Below are volumes per atom for 18 crystals of space group P4/nmm. They come from calculations with HSE06, carried out in the unnamed plane-wave code. Unlike the other columns, the mean atomic mass is taken from the formula rather than calculated.

```
crystal	volume per atom (Å³)	mean atomic mass (u)
AgPt	16.21	151
PtRh	14.32	149
PtRu	14.15	148
Lu2BiP	28.78	147
TaWGe	16.30	146
ScHfSb	22.84	115
TaVGe	15.08	102
NbPd	16.39	100
Nb2Pd	16.85	97
ZrTaN	14.36	95
CrWSbO	19.54	93
TaVSi	15.35	87
CrWAsO	17.52	82
NiRuGe	13.09	77
CrWPO	16.40	71
SrCuSeF	18.42	62
YCuSeO	16.48	62
AlCu2	13.69	51
```

In this table I see no clear relation between mean atomic mass and volume per atom. Lu2BiP has the largest volume per atom here, at 28.78 Å³, and NiRuGe the smallest, at 13.09 Å³. PtRu and Lu2BiP have nearly the same mean atomic mass (148 u and 147 u), but their volumes per atom differ clearly, 14.15 Å³ against 28.78 Å³. The series CrWPO 16.40 Å³, CrWAsO 17.52 Å³, CrWSbO 19.54 Å³ shows the volume per atom increasing with each step down the group.